Calculated density and formation energy for crystals of space group C2/m

The values in this table were calculated, not taken from elsewhere: density and formation energy for 9 crystals of space group C2/m, from LDA runs in SIESTA 5.4.2. Measured volumes are usually slightly larger than those from LDA, so its densities come out slightly too high.

```
crystal       density (g/cm³)  formation energy (eV/atom)
Ge7C                      5.5                       0.295
NiRuSi4                   5.6                      -0.452
TaNbP2                    8.8                      -0.653
ScSbTe2Se                 6.0                      -0.789
AgBiO2                    8.3                      -0.893
ZrHfSe4                   6.9                      -1.394
Ta3Nb4N7                 11.6                      -1.603
Na3Li3Br2Cl4              2.8                      -2.000
Nb2O5                     4.6                      -2.934
```

Across these crystals, knowing the density told little about the formation energy. Taking only the 3 crystals that contain niobium, I got a mean formation energy of -1.730 eV/atom. The others gave a mean of -0.872 eV/atom.